### Computed work function, band gap and mean nearest-neighbour distance for films that contain aluminium

The work function, band gap and mean nearest-neighbour distance reported here for 12 films that contain aluminium are calculated values. They were obtained with VASP 6.6.1, using PBE.

| crystal | crystal structure | film | work function (eV) | band gap (eV) | mean nearest-neighbour distance (Å) |
|---|---|---|---|---|---|
| Al3CoNiAg(11-20) | P3m1 | 8.4 Å | 4.672 | 0.000 | 2.4832 |
| Al2Au(110) | antifluorite | 4.3 Å | 4.470 | 0.000 | 2.6028 |
| AlCu(11-20) | R-3m | 9.7 Å | 4.294 | 0.000 | 2.5648 |
| AlNiCu3(001) | – | 11 Å, Al at the surface | 4.413 | 0.000 | 2.5130 |
| AlW2Si3(110) | P4mm | 6.9 Å | 4.318 | 0.000 | 2.5786 |
| AlGa2N3(10-10) | P-3m1 | 5.2 Å | 5.152 | 0.000 | 1.8900 |
| Al2NiPt(110) | Pmmm | 6.4 Å | 4.718 | 0.000 | 2.5267 |
| Al5In(010) | C2/m | 4.5 Å | 4.322 | 0.000 | 2.9462 |
| Al2NiRu(110) | P4/mmm | 4.2 Å | 4.771 | 0.000 | 2.4981 |
| Sc2AlAs3(001) | Immm | 17.2 Å | 4.120 | 0.000 | 2.6493 |
| LiAl3(100) | I4/mmm | 10.1 Å | 4.039 | 0.000 | 2.8031 |
| TaAl(10-10) | R-3m | 6.8 Å | 4.160 | 0.000 | 2.7747 |

Where the work function is larger, the mean nearest-neighbour distance is mostly smaller. Counter to this tendency, the mean nearest-neighbour distance of Al5In(010) (2.9462 Å) is larger than that of Sc2AlAs3(001) (2.6493 Å), even though the work function of Al5In(010) is larger (4.322 eV vs 4.120 eV). Of the crystals listed, Al5In(010) has the largest mean nearest-neighbour distance (2.9462 Å) and AlGa2N3(10-10) the smallest mean nearest-neighbour distance (1.8900 Å).